Here we gather the calculated density of states near the Fermi level, substitution energy and distance to the site's neighbours of 14 bismuth-doped crystals. Every value was obtained with PBE using the unnamed plane-wave code.

| crystal | crystal structure | defect | DOS within 0.4 eV of the Fermi level (states/eV per atom) | substitution energy (eV) | mean distance to neighbours (Å) |
|---|---|---|---|---|---|
| WMoTe4 | – | Bi-doped, sheet, cell of 36 atoms | 0.354 | 2.61 | 3.16 |
| MgTiSnTe4 | – | Bi-doped, sheet, cell of 28 atoms | 0.538 | 0.49 | 2.99 |
| Cu3AuSn4 | P2/m | Bi-doped, cell of 32 atoms | 0.367 | 0.31 | 2.87 |
| Ga4FeAgSe8 | C2 | Bi-doped, cell of 28 atoms | 0.317 | 1.11 | 2.79 |
| VSi2 | P6_422 | Bi-doped, cell of 27 atoms | 0.485 | 3.62 | 2.73 |
| Si2GeSn | R3m | Bi-doped, cell of 28 atoms | 0.185 | 0.99 | 2.72 |
| Hf3TiN2 | Cc | Bi-doped, cell of 36 atoms | 0.530 | 3.80 | 2.61 |
| Ni8Si3Ge5 | Pm | Bi-doped, cell of 32 atoms | 0.352 | 1.76 | 2.60 |
| TaWN2 | Pmm2 | Bi-doped, cell of 24 atoms | 0.355 | 5.96 | 2.47 |
| TaWMoN3 | R3 | Bi-doped, +0.75% biaxial strain in the (0001) plane, cell of 24 atoms | 0.438 | 3.80 | 2.45 |
| Ta2Nb3C5 | R-3m | Bi-doped, cell of 40 atoms | 0.324 | 7.42 | 2.37 |
| ZrTi3N4 | Cmmm | Bi-doped, cell of 32 atoms | 0.441 | 8.26 | 2.34 |
| HfTi2WO8 | Cmm2 | Bi-doped, cell of 24 atoms | 0.319 | 5.14 | 2.30 |
| WSiC2 | P6_3mc | Bi-doped, cell of 32 atoms | 0.383 | 3.74 | 2.29 |

Crystals with a larger distance to the site's neighbours tend to have a lower substitution energy, although this is a tendency rather than a strict rule. A counterexample is provided by Bi-doped TaWN2, whose distance to the site's neighbours of 2.47 Å is larger than the 2.29 Å of Bi-doped WSiC2, while its substitution energy (5.96 eV) is nevertheless higher than the 3.74 eV of Bi-doped WSiC2. Bi-doped WMoTe4 and Bi-doped Si2GeSn also do not follow the pattern, since Bi-doped WMoTe4 has the larger distance to the site's neighbours of the two, 3.16 Å to 2.72 Å, while its substitution energy of 2.61 eV is higher than the 0.99 eV of Bi-doped Si2GeSn. The substitution energy ranges from 0.31 eV for Bi-doped Cu3AuSn4 up to 8.26 eV for Bi-doped ZrTi3N4, so these two crystals mark the lowest and the highest substitution energy in the table.

All defects are taken to be neutral, and the energies are given for atoms exchanged with the pure elements.